Substitution energy, maximum atomic spin moment and maximum gap near the Fermi level for a set of point defects in crystals that contain oxygen

Listed below are 9 point defects in crystals that contain oxygen with their substitution energy, maximum atomic spin moment and maximum gap near the Fermi level. The values were calculated in VASP 6.6.1 at the PBE level.

| crystal | crystal structure | defect | substitution energy (eV) | max. spin moment of an atom (μB) | max. gap near the Fermi level (eV) |
|---|---|---|---|---|---|
| Ti2CoNiO6 | R3 | Fe-doped, cell of 40 atoms | -0.55 | 3.73 | 0.44 |
| Sc2Si2O7 | C2/m | Ti-doped, cell of 33 atoms | 2.33 | 0.84 | 3.35 |
| TiO2 | I4_1/amd | N-doped, +2.4% biaxial strain in the (001) plane, cell of 30 atoms | 4.98 | 0.48 | 0.90 |
| Ba4Ti2PtO10 | Cmce | Nb-doped, cell of 34 atoms | 1.44 | 0.48 | 1.14 |
| TaNbO5 | Pmn2_1 | P-doped, cell of 28 atoms | 6.25 | 0.37 | 0.29 |
| Ga4GeO8 | C2/m | Zn-doped, cell of 26 atoms | 2.91 | 0.16 | 1.93 |
| Al2GaInO6 | Cm | Cd-doped, cell of 30 atoms | 6.08 | 0.14 | 2.19 |
| YAlO3 | R-3c | Zn-doped, cell of 40 atoms | 6.39 | 0.11 | 5.03 |
| GaInO3 | R-3 | Cd-doped, cell of 40 atoms | 3.81 | 0.10 | 1.04 |

Where the maximum atomic spin moment was larger, the substitution energy was usually lower. P-doped TaNbO5 and Cd-doped GaInO3 went against this. With a maximum atomic spin moment of 0.37 μB, P-doped TaNbO5 exceeded Cd-doped GaInO3, at 0.10 μB, yet the substitution energy of P-doped TaNbO5 was 6.25 eV and thus higher than the 3.81 eV of Cd-doped GaInO3. No crystal in the table had a maximum atomic spin moment above that of Fe-doped Ti2CoNiO6, which was 3.73 μB, or below that of Cd-doped GaInO3, which was 0.10 μB. All defects were taken as neutral, with energies referred to atoms exchanged with the pure elements.